For this table we took 8 titanium-doped crystals and ran PBE calculations in VASP 6.6.1 to get their change in volume per atom and substitution energy.

| crystal | crystal structure | defect | change in volume (%) | substitution energy (eV) |
|---|---|---|---|---|
| YB2C2 | P4/mbm | Ti-doped, cell of 40 atoms | -2.1 | 2.006 |
| HfV2MoO8 | Cmmm | Ti-doped, cell of 24 atoms | 0.8 | -2.049 |
| Nb | bcc | Ti-doped, cell of 32 atoms | -0.2 | 0.045 |
| InGaZnO4 | R3m | Ti-doped, cell of 28 atoms | 1.9 | -2.417 |
| ZrHf2C3 | P-3m1 | Ti-doped, cell of 24 atoms | -1.7 | 0.478 |
| Al2B3P5 | R3m | Ti-doped, cell of 30 atoms | -1.6 | 0.247 |
| Ta7Nb | Im-3m | Ti-doped, cell of 32 atoms | -0.2 | 0.133 |
| Al2GaN3 | Pm | Ti-doped, cell of 24 atoms | 0.9 | -0.363 |

When we lined up change in volume per atom against substitution energy, the crystals with a larger change in volume per atom mostly had a lower substitution energy, though not in every case. One exception was Ti-doped Al2GaN3 against Ti-doped HfV2MoO8. Ti-doped Al2GaN3 had the larger change in volume per atom (0.9 % against 0.8 %), yet its substitution energy was higher, -0.363 eV against -2.049 eV. The largest change in volume per atom in the table belonged to Ti-doped InGaZnO4 (1.9 %), and the smallest change in volume per atom belonged to Ti-doped YB2C2 (-2.1 %).

The defect energies were for neutral defects, with atoms exchanged with the pure elements.